Crystals that contain ruthenium: mean nearest-neighbour distance, density of states near the Fermi level and density

For 13 crystals that contain ruthenium, the mean nearest-neighbour distance, density of states near the Fermi level and density were calculated with revPBE using SIESTA 5.4.2. The results are given in the table. The mean atomic mass in the table is determined by the composition alone and is not an output of the calculations.

| crystal | structure | mean nearest-neighbour distance (Å) | DOS within 0.2 eV of the Fermi level (states/eV per atom) | mean atomic mass (u) | density (g/cm³) |
|---|---|---|---|---|---|
| SrCaRu2O6 | Imm2 | 2.093 | 0.4 | 42.58 | 5.72 |
| CoNiRuSi6 | Imm2 | 2.356 | 0.4 | 43.02 | 5.09 |
| FeRuSi4 | R-3m | 2.356 | 0.6 | 44.88 | 5.21 |
| NiRuSi4 | R-3m | 2.391 | 0.4 | 45.35 | 5.16 |
| BaSrRu2O6 | Imm2 | 2.145 | 0.4 | 52.31 | 6.60 |
| NiPtRuSi6 | Imm2 | 2.404 | 0.3 | 58.15 | 6.36 |
| NiRu3Si4 | Pm | 2.419 | 0.5 | 59.28 | 7.26 |
| SrRu2PbO6 | Imm2 | 2.128 | 0.5 | 59.30 | 7.66 |
| ZnNiRu2 | P4/mmm | 2.620 | 1.4 | 81.55 | 10.12 |
| CuRu2 | P4/mmm | 2.514 | 1.6 | 88.56 | 9.25 |
| RhRu2 | C2/c | 2.675 | 1.0 | 101.68 | 12.03 |
| CuAgIrRu | P3m1 | 2.674 | 0.8 | 116.18 | 13.00 |
| RuW3 | Pm-3n | 2.590 | 1.1 | 163.15 | 17.02 |

RhRu2 has the largest mean nearest-neighbour distance of all entries, 2.675 Å, while SrCaRu2O6 has the smallest mean nearest-neighbour distance, 2.093 Å. The mean atomic mass tends to increase with the mean nearest-neighbour distance: crystals whose mean nearest-neighbour distance is larger mostly have a higher mean atomic mass. Compared with SrRu2PbO6, NiRuSi4 has a larger mean nearest-neighbour distance (2.391 Å against 2.128 Å) and nevertheless a lower mean atomic mass (45.35 u against 59.30 u).

The calculations give no information on the synthesizability of all of these crystals. Several exist only as computed structures.